## Calculated substitution energy, distance to the site's neighbours and change in volume per atom for vanadium-doped crystals

For this exercise we calculated the substitution energy, distance to the site's neighbours and change in volume per atom of 6 vanadium-doped crystals with MACE-MPA-0, using MACE, and collected the results in the table.

| crystal | crystal structure | defect | substitution energy (eV) | mean distance to neighbours (Å) | change in volume (%) |
|---|---|---|---|---|---|
| CdCu2SnSe4 | I-42m | V-doped, cell of 32 atoms | −0.223 | 2.4013 | −1.675 |
| AuSn | NiAs type | V-doped, cell of 32 atoms | 0.886 | 2.7907 | −1.085 |
| Ti3AlC2 | P6_3/mmc | V-doped, cell of 48 atoms | 0.505 | 2.0038 | −0.859 |
| TiMoN2 | P3m1 | V-doped, cell of 32 atoms | −0.839 | 2.1615 | −0.578 |
| MoN | P6_3/mmc | V-doped, cell of 32 atoms | −1.211 | 2.1612 | −0.446 |
| Cr3Ga | Pm-3n | V-doped, cell of 32 atoms | −0.352 | 2.6921 | 0.275 |

Compare the change in volume per atom with the substitution energy: where the first is larger, the second is usually lower. A counterexample is found in V-doped AuSn and V-doped CdCu2SnSe4: −1.085 % against −1.675 % in change in volume per atom, so V-doped AuSn has the larger change in volume per atom, but 0.886 eV against −0.223 eV in substitution energy, so its substitution energy is higher. The substitution energy ranges from −1.211 eV for V-doped MoN to 0.886 eV for V-doped AuSn.

All defects here are neutral. Their energies refer to atoms exchanged with the pure elements.